### Calculated values: distance to the site's neighbours and change in volume per atom of point defects in crystals that contain caesium

This table covers 10 point defects in crystals that contain caesium. For each it gives distance to the site's neighbours and change in volume per atom, as calculated with PET-OMat-S using UPET.

| crystal | crystal structure | defect | mean distance to neighbours (Å) | change in volume (%) |
|---|---|---|---|---|
| CsSbO3 | cubic perovskite | 25% Sn | 2.1818 | 1.15 |
| Cs2InAgBr6 | I4/mmm | Cl-doped, cell of 30 atoms | 2.7343 | -0.67 |
| CsMn2P2 | I4/mmm | 10% Cu | 2.3528 | 0.67 |
| Cs2MnTe2 | C2/c | K-doped, cell of 30 atoms | 3.9835 | -1.20 |
| CsKPtBr3Cl3 | R3m | Na-doped, cell of 36 atoms | 3.8212 | 0.21 |
| Cs2SnSe3 | C2/m | 25% Sr | 3.4310 | -8.17 |
| CsBi2 | cubic Laves | Cd-doped, cell of 24 atoms | 3.5282 | -0.10 |
| Cs2PtC2 | P-3m1 | Au-doped, cell of 30 atoms | 2.0036 | 0.54 |
| CsI3 | Pnma | 25% Ba | 3.8406 | -2.90 |
| Cs2ZrI6 | Fm-3m | Ti-doped, cell of 36 atoms | 2.7799 | -1.00 |

The change in volume per atom ranges from -8.17 % for Cs2SnSe3 with 25% Sr to 1.15 % for CsSbO3 with 25% Sn. The distance to the site's neighbours and the change in volume per atom tend to run opposite. A larger distance to the site's neighbours usually comes with a smaller change in volume per atom. An exception is Na-doped CsKPtBr3Cl3. It has a larger distance to the site's neighbours than Ti-doped Cs2ZrI6 (3.8212 Å and 2.7799 Å), yet a larger change in volume per atom (0.21 % and -1.00 %).